### Crystals that contain nickel: net spin moments per atom

Calculated values (vdW-DF-cx, SIESTA 5.4.2) of the net spin moments per atom are tabulated for 13 crystals that contain nickel. Prior to these calculations, all structures had been relaxed with r2SCAN. The column of mean atomic mass was obtained from the formula alone.

```
crystal,structure,mean atomic mass (u),net moment per atom (μB)
Co2Ni,Cm,58.9,1.29
FeNiB,Fmmm,41.8,0.59
Fe3CoNi4B4,Amm2,42.0,0.57
FeCoNi2B2,Fmm2,42.3,0.50
FeCo3Ni4B4,Amm2,42.6,0.38
Ni4WMo3O16,C2,40.1,0.33
ScNi5,P6/mmm,56.4,0.21
CoNiB,Fmmm,42.8,0.20
Mg4NiO5,C2/m,23.6,0.20
La2TiNiO6,Fm-3m,48.0,0.20
Sr2NiWO6,I4/m,51.4,0.20
Sr2NiWO6,Fm-3m,51.4,0.20
La2NiO4,I4/mmm,57.2,0.12
```

Sorting by the mean atomic mass gives no clear ordering of the net spin moment per atom. The 5 crystals that contain cobalt have a mean net spin moment per atom of 0.59 μB, the others one of 0.26 μB.